This table summarises the lattice parameter a and formation energy of 12 crystals of space group Pmmm that contain phosphorus. The values are not measured but were calculated with PBE in VASP.

```
crystal     a (Å)  formation energy (eV/atom)
Sc2PBr2Cl   5.180                      -1.396
CsNaCd8P6   4.448                      -0.125
LiLaMgP2    4.102                      -0.894
LiLaSnP2    4.082                      -0.758
LiLaPbP2    4.080                      -0.725
LiLaGeP2    3.998                      -0.747
AlAuPt10P2  3.910                      -0.390
Dy3Ni4P4    3.839                      -1.128
Tb3Co4P4    3.825                      -1.054
Al2AsP      3.636                      -0.271
ZnAlCuP2    3.568                       0.101
Hf4P3C      3.543                      -1.101
```

Within this set of crystals, the lattice parameter a does not appear to depend on the formation energy in any systematic way. At the extremes of the table are Sc2PBr2Cl, whose lattice parameter a of 5.180 Å is the largest lattice parameter a listed, and Hf4P3C, whose lattice parameter a of 3.543 Å is the smallest lattice parameter a. Separating out the 3 crystals that contain aluminium gives a mean lattice parameter a of 3.705 Å for this group and 4.122 Å for the others.